Results for crystals of three elements: net spin moments per atom

The calculations used r2SCAN as implemented in VASP. They were carried out for 10 crystals of three elements. The table gives the resulting net spin moments per atom. Structures were not relaxed in this step. They had been relaxed beforehand with PBE+U. The mean atomic mass was taken from the formula. The calculations do not affect it.

```
crystal	structure	net moment per atom (μB)	mean atomic mass (u)
MnCr2O5	Cmcm	1.12	29.9
Mn3SbF12	Im-3m	0.88	32.2
MgMnO3	R-3	0.60	25.4
Mn2Ag5O6	P-31m	0.54	57.3
MnZn2O4	P4_122	0.43	35.7
La8Fe4O17	C2	0.05	55.4
TiVO3	R3c	0.00	29.4
K2Ni3O4	C2/c	0.00	35.4
NiS2O5	C2/c	0.00	25.4
FeCo2F9	P1	0.00	28.7
```

A crystal's mean atomic mass gives no clear hint of its net spin moment per atom in this set. MnCr2O5 and TiVO3 have nearly the same mean atomic mass, 29.9 u and 29.4 u. Their net spin moments per atom differ clearly, 1.12 μB against 0.00 μB.